**The Debye temperature, elastic constant C44 and elastic constant C13 of crystals of space group P3m1 that contain sulfur**

This table gives 16 crystals of space group P3m1 that contain sulfur and their Debye temperature, elastic constant C44 and elastic constant C13. All values come from PET-OMat-S calculations run in UPET.

```
crystal     elastic Debye temperature (K)  C44 (GPa)  C13 (GPa)
Pb4TeSeS2                           105.3        8.3         19
CdCuS2                              213.0       10.8         46
Mg8Te3Se4S                          219.5       11.8         28
ZnHg2Te2S                           137.2       13.8         27
Hg3SeS2                             165.0       13.9         29
ScAgS2                              270.8       14.7         53
Mn4Hg2SeS5                          209.6       14.7         42
Mg2Hg2SeS3                          207.8       15.0         34
MgCd3SeS3                           225.0       15.3         36
AlAgS2                              201.2       15.9         47
Zn3Cd5SeS7                          245.9       18.4         37
Mg3Zn3SeS5                          322.6       19.2         36
Zn6TeSe4S                           265.9       23.2         30
CdSnPbS3                            210.8       24.3         45
MgCd2Se2S                           286.9       31.2         41
Zn2Be2SeS3                          406.7       33.3         41
```

The table shows a tendency. The higher the elastic constant C44, the higher the Debye temperature, in most cases. CdSnPbS3 goes against this tendency when set beside ScAgS2. Its elastic constant C44 is higher (24.3 GPa against 14.7 GPa). Its Debye temperature is lower (210.8 K against 270.8 K).